### Distance to the site's neighbours and change in volume per atom for point defects in crystals that contain oxygen

The table holds calculated distance to the site's neighbours and change in volume per atom. It covers 16 point defects in crystals that contain oxygen. The method is PET-OMat-S, and the program is UPET 0.3.1.

```
crystal     crystal structure                      defect  mean distance to neighbours (Å)  change in volume (%)
NaLiTaNbO6                 R3  Zn-doped, cell of 40 atoms                             2.21                  -1.7
In2Ge2O7                Fd-3m  Si-doped, cell of 44 atoms                             1.82                  -1.3
SiGeO4                    I-4  Ga-doped, cell of 30 atoms                             1.84                  -0.3
Si3GeO8                  P2/m   N-doped, cell of 48 atoms                             1.82                   0.4
Al2O3                     R-3                    6.25% Ge                             1.95                   0.5
LiAlO2               P4_12_12  Ga-doped, cell of 32 atoms                             1.86                   1.0
ScV2AgO7                   C2  Mo-doped, cell of 33 atoms                             1.79                   1.2
LiLa2FeO6                 R-3  Ru-doped, cell of 40 atoms                             1.94                   1.3
SnO2                   rutile                     6.25% F                             2.26                   2.1
MgZn4O5                    Cm   F-doped, cell of 30 atoms                             2.21                   2.3
TaVO5                    Pnma  Sn-doped, cell of 28 atoms                             1.92                   2.4
LaAlO3                   R-3c                     12.5% P                             2.03                   2.5
ZnGa4CdO8               F-43m  Pb-doped, cell of 28 atoms                             2.29                   4.7
LiNbO3                    R3c  Sn-doped, cell of 40 atoms                             2.41                   5.1
RuO2                   rutile                      25% Cl                             2.38                  16.9
Li2NbBiO6                 R-3                     16.7% P                             2.41                  35.4
```

The change in volume per atom ranges from -1.7 % for Zn-doped NaLiTaNbO6 to 35.4 % for Li2NbBiO6 with 16.7% P. The distances to the site's neighbours mostly follow the changes in volume per atom. A crystal with a larger change in volume per atom usually has a larger distance to the site's neighbours. Mo-doped ScV2AgO7 and Zn-doped NaLiTaNbO6 run against this tendency. The change in volume per atom of Mo-doped ScV2AgO7 is larger, at 1.2 % against -1.7 %. Yet its distance to the site's neighbours is smaller, at 1.79 Å against 2.21 Å. LaAlO3 with 12.5% P and SnO2 with 6.25% F likewise break the pattern. The change in volume per atom is larger for LaAlO3 with 12.5% P (2.5 %) than for SnO2 with 6.25% F (2.1 %). The distance to the site's neighbours of LaAlO3 with 12.5% P (2.03 Å) is still smaller than that of SnO2 with 6.25% F (2.26 Å). The mean change in volume per atom is 12.9 % for the 3 crystals that contain niobium. For the remaining crystals it is 2.6 %.